My calculations with PBEsol in GPAW gave the volumes per atom of the 7 crystals that contain aluminium shown in the table. The mean atomic mass follows from the formula of each crystal and was not obtained from the calculations.

```
crystal           volume per atom (Å³)  mean atomic mass (u)
Zn3Al2Pt3 (R3m)                 15.872                   104
Al3Co2 (C2/m)                   13.119                    40
Ti2NbAl3 (P-3m1)                16.084                    45
Al2SbAs (P-6m2)                 20.487                    63
AlIn5Sb6 (P3m1)                 33.391                   111
V2Al5 (P4/mbm)                  15.521                    34
Sc5Al2N7 (C2/m)                 10.404                    27
```

There is a rough trend in the table. The crystals with a larger volume per atom usually also have a higher mean atomic mass. An example that breaks the pattern is Ti2NbAl3 compared with Zn3Al2Pt3. Its volume per atom (16.084 Å³) is larger than that of Zn3Al2Pt3 (15.872 Å³), and still its mean atomic mass (45 u) is lower than the 104 u of Zn3Al2Pt3. The volume per atom ranges from 10.404 Å³ for Sc5Al2N7 to 33.391 Å³ for AlIn5Sb6. I found that Zn3Al2Pt3 and Ti2NbAl3 are very close in volume per atom, with 15.872 Å³ and 16.084 Å³, while the mean atomic mass is 104 u for the first and 45 u for the second.